### Ionisation energy, electron affinity and band gap across films with (11-20) faces that contain germanium

Here are 6 films with (11-20) faces that contain germanium, each with its ionisation energy, electron affinity and band gap. The numbers come from calculations with rSCAN, run in GPAW 26.7.0. The crystal structures were relaxed beforehand with PBEsol.

\begin{tabular}{lrrrrr}
\hline
crystal & crystal structure & film & ionisation energy (eV) & electron affinity (eV) & band gap (eV) \\
\hline
Ge(11-20) & P6\_3/mmc & 6.0 Å, H-capped & 5.204 & 3.0 & 2.22 \\
Ge3Sn(11-20) & P3m1 & 6.2 Å, H-capped & 5.197 & 3.2 & 2.03 \\
Si2Ge(11-20) & P3m1 & 7.8 Å, H-capped & 4.841 & 3.4 & 1.45 \\
SiGe(11-20) & R-3m & 7.9 Å, H-capped & 4.787 & 3.3 & 1.44 \\
GeTe(11-20) & R3m & 10.4 Å & 4.878 & 4.2 & 0.64 \\
BeGeAs2(11-20) & P3m1 & 9.5 Å & 5.359 & 4.8 & 0.61 \\
\hline
\end{tabular}

- The electron affinity spans a range from 3.0 eV for Ge(11-20) to 4.8 eV for BeGeAs2(11-20).
- Crystals with a larger band gap tend to have a smaller electron affinity.
- The tendency does not hold for Si2Ge(11-20) and SiGe(11-20). Of the two, Si2Ge(11-20) has the larger band gap, at 1.45 eV compared with 1.44 eV. But its electron affinity of 3.4 eV is larger than the 3.3 eV of SiGe(11-20).